### Films with (100) faces: surface energy, work function and density of states near the Fermi level

Below are 12 films with (100) faces. For each, surface energy, work function and density of states near the Fermi level were computed with PBEsol in GPAW 26.7.0.

```
crystal        crystal structure    film  surface energy (J/m²)  work function (eV)  DOS within 0.2 eV of the Fermi level (states/eV per atom)
PtRu3(100)                  Imm2   4.1 Å                    3.1               4.708                                                        1.6
Co6Pd(100)                  C2/m   7.8 Å                    3.0               4.520                                                        1.2
FeCo3(100)                  P2/m   8.4 Å                    2.9               4.486                                                        1.1
Fe3Ni2Pt(100)               Cmmm   7.2 Å                    2.7               4.841                                                        1.0
HfVSi(100)                P4/nmm   5.4 Å                    2.8               4.185                                                        1.0
TaNbRu2(100)                P2/m   4.5 Å                    2.5               4.521                                                        0.9
TiAg(100)                 P4/nmm   8.6 Å                    1.9               3.725                                                        0.9
YMn2GeC(100)                Cmcm   7.4 Å                    2.2               4.016                                                        0.7
Ba2Bi(100)                I4/mmm  10.4 Å                    0.4               2.163                                                        0.7
Nb2AsP(100)                 Imm2  10.1 Å                    2.7               4.628                                                        0.6
LiZrSiAs(100)             P4/nmm   5.4 Å                    1.9               4.137                                                        0.5
LiMnAs(100)               P4/nmm   9.6 Å                    0.9               3.370                                                        0.5
```

Averaged over the 3 crystals that contain arsenic, the density of states near the Fermi level is 0.5 states/eV per atom. Over all other crystals it is 1.0 states/eV per atom. Where the density of states near the Fermi level is higher, the surface energy is mostly higher too. One exception is TiAg(100). Its density of states near the Fermi level is higher than that of Nb2AsP(100), 0.9 states/eV per atom against 0.6 states/eV per atom. Yet its surface energy is lower, 1.9 J/m² against 2.7 J/m².